Crystals that contain scandium, calculated elastic constant C44 and volume per atom

UPET 0.3.1 calculations with PET-OMAD-S gave the elastic constant C44 and volume per atom of the 15 crystals that contain scandium tabulated below. The mean atomic mass is taken from the formula, not from any calculation.

| crystal | structure | C44 (GPa) | mean atomic mass (u) | volume per atom (Å³) |
|---|---|---|---|---|
| Sc4AlN5 | R-3m | 144.8 | 28 | 10.6 |
| NaScPd2 | P4/mmm | 29.7 | 70 | 18.4 |
| YScN2 | I4_1/amd | 124.7 | 40 | 12.8 |
| Sc4AlN5 | I4/mmm | 173.2 | 28 | 10.7 |
| ScGaAg2 | Heusler | 46.5 | 83 | 17.1 |
| Sr2ScNbO6 | P4/mmm | 60.6 | 41 | 13.1 |
| Sc4GaN5 | I4/mmm | 162.1 | 32 | 10.9 |
| Sc2AlInN4 | P4/mmm | 132.0 | 36 | 11.0 |
| ScIr | CsCl type | 87.0 | 119 | 16.2 |
| YSc2InN4 | R3m | 97.6 | 44 | 12.3 |
| YSc5N6 | P-3m1 | 157.3 | 33 | 11.6 |
| Ba3Sc2S6 | I4/mmm | 17.5 | 63 | 26.8 |
| ScAlSb2 | R3m | 2.0 | 79 | 31.8 |
| ScZnInC2 | P-4m2 | 25.1 | 50 | 15.1 |
| ScH2Cl | P6/mmm | 5.7 | 21 | 13.1 |

Sc4AlN5 (I4/mmm) has the highest elastic constant C44 in the table (173.2 GPa), ScAlSb2 the lowest elastic constant C44 (2.0 GPa). Where the elastic constant C44 is higher, the volume per atom is mostly smaller. The tendency fails for ScGaAg2 compared with ScH2Cl: elastic constant C44 46.5 GPa against 5.7 GPa, yet volume per atom 17.1 Å³ against 13.1 Å³, so its volume per atom is larger despite its higher elastic constant C44. The elastic constant C44 averages 141.7 GPa among the 7 crystals that contain nitrogen and 34.3 GPa among the others.